Computed minimum direct gaps for crystals of four elements

In a series of FLEUR calculations with WC, the minimum direct gaps were determined for 6 crystals of four elements, and the table summarizes the outcome. Before these calculations, the crystal structures had been relaxed with PBEsol. The mean atomic mass listed for each crystal follows from its formula alone and does not come from the calculations.

| crystal | structure | mean atomic mass (u) | minimum direct gap (eV) |
|---|---|---|---|
| AlGa2InO6 | R3 | 37.7 | 2.70 |
| KLaSn2O6 | P4/mmm | 51.1 | 2.01 |
| Pb4Te2SeS | P2/m | 149.4 | 0.37 |
| ZnCd2Te2Se | I-4m2 | 104.1 | 0.52 |
| Y2ScGaN4 | R-3m | 43.6 | 1.35 |
| Na6LiAgS4 | C2/m | 31.7 | 2.55 |

The calculated minimum direct gap reaches its largest value for AlGa2InO6, namely 2.70 eV, and its smallest for Pb4Te2SeS, namely 0.37 eV. A general tendency emerges from the data, in that a lower mean atomic mass is usually found in crystals with a larger minimum direct gap. Not all crystals follow the trend, as AlGa2InO6 and Na6LiAgS4 show. The minimum direct gap is larger for AlGa2InO6 (2.70 eV versus 2.55 eV), but the mean atomic mass of AlGa2InO6, 37.7 u, is higher than that of Na6LiAgS4, 31.7 u. The calculations leave open whether each crystal can be made in practice, and some of them exist only on paper.